Calculated volume per atom and minimum direct gap for crystals of four elements

This table gives 15 crystals of four elements with their volume per atom and minimum direct gap, calculated in VASP with r2SCAN. The mean atomic mass column comes from the formula, not from the calculations.

| crystal | structure | volume per atom (Å³) | mean atomic mass (u) | minimum direct gap (eV) |
|---|---|---|---|---|
| HfTeH2O6 | R-3 | 9.004 | 40.41 | 3.8 |
| ScAlIn2N4 | C2/m | 11.304 | 44.70 | 2.4 |
| Al2GaInN4 | P-42m | 11.843 | 36.82 | 2.4 |
| YScIn2N4 | R3m | 12.854 | 52.44 | 1.8 |
| Sr2ZrTiO6 | Pmm2 | 13.296 | 41.03 | 3.3 |
| NaSn2BiO6 | P4mm | 13.499 | 56.54 | 2.7 |
| Ba2ZnGe2O7 | P-42_1m | 16.274 | 49.77 | 3.9 |
| SrSc2B2O7 | R32 | 16.619 | 25.93 | 5.0 |
| Zn2PHS5 | P-1 | 20.508 | 35.89 | 2.7 |
| AlGa3In2P6 | P3m1 | 22.079 | 54.30 | 1.2 |
| BaMgAsF | P4/nmm | 23.145 | 63.89 | 2.0 |
| RbIn2AgBr8 | P-1 | 31.631 | 88.52 | 1.3 |
| CsRbSr2Cl6 | Amm2 | 33.276 | 60.63 | 6.0 |
| MgZnCd3Te5 | R3m | 33.578 | 106.49 | 1.4 |
| La2BeSb2Se | P-6m2 | 36.339 | 101.55 | 1.0 |

Of all entries, La2BeSb2Se has the largest volume per atom, 36.339 Å³, and HfTeH2O6 the smallest volume per atom, 9.004 Å³. Volume per atom tends to be larger where mean atomic mass is higher.

Compare ScAlIn2N4 and SrSc2B2O7. ScAlIn2N4 has a higher mean atomic mass (44.70 u vs 25.93 u), but its volume per atom is smaller: 11.304 Å³ vs 16.619 Å³. The same holds for YScIn2N4 and Zn2PHS5, with 52.44 u and 35.89 u for mean atomic mass, and 12.854 Å³ and 20.508 Å³ for volume per atom. So YScIn2N4 combines the higher mean atomic mass with the smaller volume per atom. Volume per atom averages 12.000 Å³ over the 3 crystals that contain nitrogen and 22.437 Å³ over the remaining ones.